Crystals of space group P4/nmm that contain fluorine: calculated density, lattice parameter a and minimum direct gap

For this numerical experiment the density, lattice parameter a and minimum direct gap of 9 crystals of space group P4/nmm that contain fluorine were calculated with optB88-vdW, using SIESTA, and the results are collected in the following table. The column giving the mean atomic mass is determined by the formula of each crystal rather than by the calculations.

```
crystal  density (g/cm³)  a (Å)  minimum direct gap (eV)  mean atomic mass (u)
CaClF              3.067   3.89                    5.850                 31.51
BaClF              4.490   4.42                    5.828                 63.93
BaBrF              5.086   4.54                    5.226                 78.74
BaIF               5.365   4.69                    4.246                 94.41
LaSF               5.441   4.08                    1.516                 63.32
CaCdPF             4.518   4.13                    1.310                 50.62
CaMgBiF            5.389   4.39                    1.083                 73.09
CdPbPF             7.391   4.24                    1.063                 92.40
CaCdBiF            6.976   4.37                    0.373                 95.12
```

Crystals with a larger lattice parameter a tend to have a higher mean atomic mass as well, although the trend is not strict. Not all crystals follow the trend, as BaClF and CdPbPF show. The lattice parameter a is larger for BaClF (4.42 Å versus 4.24 Å), but the mean atomic mass of BaClF, 63.93 u, is lower than that of CdPbPF, 92.40 u.

Along the series BaClF 4.42 Å, BaBrF 4.54 Å, BaIF 4.69 Å, in which a single element is replaced by the next heavier member of its group, the lattice parameter a rises at every step. The calculated lattice parameter a reaches its largest value for BaIF, namely 4.69 Å, and its smallest for CaClF, namely 3.89 Å. Splitting the table into the 3 crystals that contain barium and the rest, we obtain mean lattice parameter a values of 4.55 Å and 4.18 Å, respectively.

The calculations leave open whether each crystal can be made in practice, and some of them exist only on paper.